Band gap, density and mean nearest-neighbour distance across crystals that contain cadmium

This entry collects band gap, density and mean nearest-neighbour distance of 10 crystals that contain cadmium. We calculated everything with r2SCAN, using the unnamed code.

```
crystal,structure,band gap (eV),density (g/cm³),mean nearest-neighbour distance (Å)
HfIn2CdO6,P-6m2,0.0,7.416,2.07
NbCd3,Cu3Au type,0.0,9.165,3.02
Zn5CdO6,Cm,0.9,5.938,1.98
Mg4ZnCdO6,Pm,3.2,5.114,2.11
Al2GaCd3Sb3Te3,Cm,1.0,5.236,2.70
ZnCd3O4,C2/m,0.3,7.951,2.24
HgCdTe2,P-4m2,0.3,6.670,2.84
MnAlCdAgO4,I-4,0.0,5.608,1.93
MgZnCd2TeS3,Pm,1.6,4.388,2.45
InCd,WC type,0.0,7.737,3.22
```

There is a general tendency for a higher density to come with a smaller band gap. Compare ZnCd3O4 with MnAlCdAgO4: density is 7.951 g/cm³ and 5.608 g/cm³, band gap is 0.3 eV and 0.0 eV. So ZnCd3O4 has the higher density but the larger band gap. Among the crystals, 3 contain tellurium. Their mean density is 5.431 g/cm³, against 6.990 g/cm³ for the remaining ones. Of all crystals in the table, NbCd3 has the highest density (9.165 g/cm³) and MgZnCd2TeS3 the lowest density (4.388 g/cm³).